The table below lists the elastic constant C12, heat capacity at 300 K, elastic constant C13 and linear thermal expansion coefficient at 300 K of 8 crystals of three elements, all calculated with PET-OMAD-S in UPET 0.3.1.

```
crystal            C12 (GPa)  isobaric heat capacity at 300 K (J/(K·mol of atoms))  C13 (GPa)  linear thermal expansion at 300 K (×10⁻⁶/K)
MgTiO3 (R-3)          140.59                                                  18.7      90.31                                         8.73
Hf3TiH8 (I4/mmm)      136.58                                                   9.9     128.21                                         6.41
TiAlCu (P3m1)          82.39                                                  23.8      70.20                                        17.52
TiBeSi (P6_3/mmc)      44.09                                                  19.1     111.44                                         7.84
Ca2ZnN2 (I4/mmm)       43.06                                                  21.2      41.68                                        10.15
CdHg2S3 (I-4m2)        38.84                                                  23.4      54.13                                         2.27
TlCu2S2 (I4/mmm)       31.70                                                  24.6      34.95                                        25.11
SrHBr (P4/nmm)         20.63                                                  19.4      25.97                                        23.23
```

The elastic constant C13 and the elastic constant C12 broadly move together here, with a higher elastic constant C13 typically paired with a higher elastic constant C12. One exception to this is Hf3TiH8, which has a higher elastic constant C13 than MgTiO3 (128.21 GPa against 90.31 GPa), yet its elastic constant C12 of 136.58 GPa is lower than the 140.59 GPa of MgTiO3. Splitting the table helps here: the 4 crystals that contain titanium reach a mean elastic constant C13 of 100.04 GPa, and the remaining ones 39.18 GPa. The elastic constant C13 ranges from 25.97 GPa for SrHBr up to 128.21 GPa for Hf3TiH8.